**Table of band gaps for crystals of three elements**

This page collects the band gaps of 12 crystals of three elements, as calculated with r2SCAN+D3(BJ) in GPAW. No calculation is needed for the mean atomic mass, which is fixed by the chemical formula.

| crystal | structure | band gap (eV) | mean atomic mass (u) |
|---|---|---|---|
| GaIn2Te4 | P3m1 | 0.0 | 115.7 |
| TaPI | P3m1 | 0.0 | 112.9 |
| Cd2HgSe3 | P3m1 | 0.4 | 110.4 |
| Cd2TeSe | R3m | 0.7 | 107.8 |
| Hf2P3I3 | Pm | 0.0 | 103.8 |
| WSeS | R3m | 1.1 | 98.3 |
| In2AsP | R3m | 0.6 | 83.9 |
| GaCuBr4 | P2/m | 0.5 | 75.5 |
| Sr2SeS | P4/mmm | 2.8 | 71.6 |
| As2TeS2 | I4_1md | 1.6 | 68.3 |
| NbS2Cl2 | C2/m | 1.7 | 45.6 |
| SiCN2 | Pmn2_1 | 2.0 | 17.0 |

The 4 crystals that contain sulfur have a mean band gap of 1.8 eV, compared with 0.5 eV for the rest. A larger band gap tends to go with a lower mean atomic mass, although not in every case. Comparing Cd2HgSe3 and Hf2P3I3 shows an exception. The band gap is larger for Cd2HgSe3 (0.4 eV) than for Hf2P3I3 (0.0 eV). The mean atomic mass, however, is higher for Cd2HgSe3 (110.4 u) than for Hf2P3I3 (103.8 u).